# Crystals of space group Pbam, calculated formation energy, maximum atomic spin moment, band gap on the k-point mesh and volume per atom

The following table contains calculated formation energy, maximum atomic spin moment, band gap on the k-point mesh and volume per atom for 9 crystals of space group Pbam. The calculations used PBE+U as implemented in VASP. Zero stands for any gap under 0.1 eV.

| crystal | formation energy (eV/atom) | max. spin moment of an atom (μB) | gap on the k-point mesh (eV) | volume per atom (Å³) |
|---|---|---|---|---|
| Y2Cr2Al2O9 | -3.202 | 2.9 | 2.98 | 12.48 |
| K2FeNiF6 | -2.744 | 3.8 | 3.61 | 14.03 |
| Ba2Cr2O5 | -2.593 | 2.9 | 1.01 | 14.68 |
| V2Ga4O9 | -2.124 | 1.9 | 1.55 | 13.14 |
| Ga4Ni2O9 | -1.644 | 1.6 | 0.00 | 13.19 |
| In2Fe4O9 | -1.542 | 4.3 | 1.31 | 15.50 |
| Sr3Eu2Sn2P6 | -0.873 | 6.7 | 0.13 | 27.05 |
| GdCrB4 | -0.609 | 6.9 | 0.00 | 9.99 |
| Gd2Pd3Pb2 | -0.534 | 6.9 | 0.00 | 22.89 |

The table shows a tendency for the band gap on the k-point mesh and the formation energy to vary in opposite directions. Although Sr3Eu2Sn2P6 has a larger band gap on the k-point mesh than Ga4Ni2O9 (0.13 eV and 0.00 eV), its formation energy of -0.873 eV/atom is higher than the -1.644 eV/atom of Ga4Ni2O9.